**Crystals that contain indium compared by density and volume per atom**

For 8 crystals that contain indium, the density and volume per atom were calculated with PET-OMAD-S using UPET 0.3.1, and the results are collected below. The mean atomic mass in the table is not a calculated result. It follows directly from the formula.

| crystal | structure | mean atomic mass (u) | density (g/cm³) | volume per atom (Å³) |
|---|---|---|---|---|
| GaIn2BN4 | Cm | 45.78 | 6.369 | 11.934 |
| GaIn2P3 | P-3m1 | 65.38 | 5.707 | 19.022 |
| GaIn3P4 | Pmmm | 67.26 | 5.577 | 20.027 |
| Al2In3AsP4 | R3m | 59.72 | 4.159 | 23.846 |
| Ga2InAs3 | Cm | 79.84 | 5.403 | 24.536 |
| InAg3Se2 | Pmmm | 99.40 | 6.585 | 25.064 |
| Ga2InSb2P | Imm2 | 88.13 | 5.375 | 27.225 |
| Al5InSb6 | P31m | 81.69 | 4.537 | 29.895 |

The largest volume per atom belongs to Al5InSb6, and the smallest to GaIn2BN4. In general, where the volume per atom is larger, the mean atomic mass is higher too, with some exceptions. It does not hold for Al5InSb6 and InAg3Se2. Here the crystal with the larger volume per atom, Al5InSb6 (29.895 Å³ against 25.064 Å³), is also the one whose mean atomic mass is lower (81.69 u against 99.40 u).